Here are 11 films that contain iridium with their work function, mean nearest-neighbour distance and surface energy. Every value comes from an LDA calculation run in VASP.

| crystal | crystal structure | film | work function (eV) | mean nearest-neighbour distance (Å) | surface energy (J/m²) |
|---|---|---|---|---|---|
| MnIr(110) | P4/mmm | 3.7 Å | 5.384 | 2.5672 | 3.63 |
| IrMo(11-20) | WC type | 5.5 Å | 4.809 | 2.5785 | 3.44 |
| PtIr(10-10) | R-3m | 4.0 Å | 5.769 | 2.5874 | 2.52 |
| AlIr(11-20) | R-3m | 8.4 Å | 4.720 | 2.5410 | 2.42 |
| PtIrSi2(100) | Pmn2_1 | 7.1 Å | 5.141 | 2.3387 | 2.28 |
| IrSbS(100) | Pmn2_1 | 7.7 Å | 5.172 | 2.3508 | 1.70 |
| NiIr2Si6(100) | Immm | 5.9 Å | 5.091 | 2.3301 | 1.67 |
| IrWO4(010) | Cmmm | 6.6 Å | 5.781 | 1.9562 | 1.44 |
| VIrO4(100) | Cmmm | 9.4 Å | 6.207 | 1.8771 | 1.42 |
| In2CuIrSn2(11-20) | R-3m | 6.7 Å | 4.619 | 2.6627 | 0.95 |
| InIrBi(110) | half-Heusler | 4.6 Å | 4.562 | 2.6512 | 0.94 |

Of all the crystals here, In2CuIrSn2(11-20) has the largest mean nearest-neighbour distance (2.6627 Å) and VIrO4(100) the smallest (1.8771 Å). There is a clear tendency here for a larger work function to come with a smaller mean nearest-neighbour distance. Not every crystal fits. PtIr(10-10) has a work function of 5.769 eV and NiIr2Si6(100) one of 5.091 eV, so the work function of PtIr(10-10) is larger. Yet the mean nearest-neighbour distance of PtIr(10-10) is larger: 2.5874 Å against 2.3301 Å.